For 8 bismuth-doped crystals that contain selenium we compute the distance to the site's neighbours and substitution energy with PBE, using CP2K 2026.2, and collect the results in the table below.

| crystal | crystal structure | defect | mean distance to neighbours (Å) | substitution energy (eV) |
|---|---|---|---|---|
| TeSe5 | P1 | Bi-doped, cell of 30 atoms | 2.77 | 0.1 |
| GeSe2 | – | Bi-doped, sheet, cell of 36 atoms | 2.88 | 0.3 |
| SnSe2 | I4_1/amd | Bi-doped, cell of 24 atoms | 2.91 | 0.5 |
| SnSeS | Imma | Bi-doped, cell of 24 atoms | 2.83 | 1.0 |
| Pb5Se3S2 | C2/m | Bi-doped, cell of 30 atoms | 2.97 | 1.0 |
| SnPb3Te3Se | P4/mmm | Bi-doped, cell of 32 atoms | 3.24 | 1.6 |
| TaSe2 | – | Bi-doped, sheet, cell of 36 atoms | 3.05 | 2.0 |
| OsSe2 | Pa-3 | Bi-doped, cell of 24 atoms | 2.66 | 2.3 |

In this table the substitution energy and the distance to the site's neighbours show no clear relation. For the distance to the site's neighbours, Bi-doped SnPb3Te3Se marks the upper end of the table at 3.24 Å, and Bi-doped OsSe2 marks the lower end at 2.66 Å. The calculations treat the defects as neutral and take the pure elements as the source and sink of the exchanged atoms.